**The formation energy, maximum atomic spin moment and band gap on the k-point mesh of crystals that contain cobalt**

The table lists the formation energy, maximum atomic spin moment and band gap on the k-point mesh of 20 crystals that contain cobalt, calculated with PBE+U in VASP. A gap below 0.1 eV counts as zero.

```
crystal	formation energy (eV/atom)	max. spin moment of an atom (μB)	gap on the k-point mesh (eV)
RbK7Co2O6 (C2/m)	-1.368	2.6	0.7
Lu2CoO4 (Pnma)	-3.250	2.6	2.2
Li4Co3TeO8 (R-3m)	-1.776	2.7	0.8
Li2CoAg4O4 (P4_2/nmc)	-0.841	2.7	0.0
Cs2MgCoF6 (P4/mmm)	-3.006	2.8	3.0
RbCoSnF7 (Cmcm)	-2.737	2.8	2.6
CoHg2F6 (Pnnm)	-1.899	2.8	0.2
Na2CoAgO3 (P-1)	-1.239	3.0	1.4
Lu3CoO6 (Cmc2_1)	-3.384	3.0	1.6
CrCoBi2O6 (P-1)	-1.688	3.0	0.9
BaCo2F8 (I4/mmm)	-2.729	3.2	1.7
KNaCoF5 (C2/m)	-2.652	3.2	2.3
Sr5MnCo2O10 (Cm)	-2.427	3.6	0.0
FeCo3Si2O8 (Imma)	-2.134	3.7	2.0
BaMn6CoO12 (R-3)	-2.013	4.0	0.0
CaFeCoO4 (Pmmn)	-2.058	4.3	2.0
FeCo5O8 (R-3m)	-1.437	4.3	1.7
Ba2Mn2CoF10 (C2/m)	-3.329	4.7	3.2
Eu3Al2Co6 (Im-3m)	0.017	6.8	0.0
GdAlCo4 (P6/mmm)	-0.259	7.0	0.0
```

A larger band gap on the k-point mesh mostly goes with a lower formation energy. Na2CoAgO3 departs from this trend: its band gap on the k-point mesh of 1.4 eV exceeds the 0.0 eV of Sr5MnCo2O10, yet its formation energy of −1.239 eV/atom is higher than the −2.427 eV/atom of Sr5MnCo2O10. Likewise, KNaCoF5 combines a larger band gap on the k-point mesh than Lu3CoO6 (2.3 eV vs. 1.6 eV) with a higher formation energy (−2.652 eV/atom vs. −3.384 eV/atom).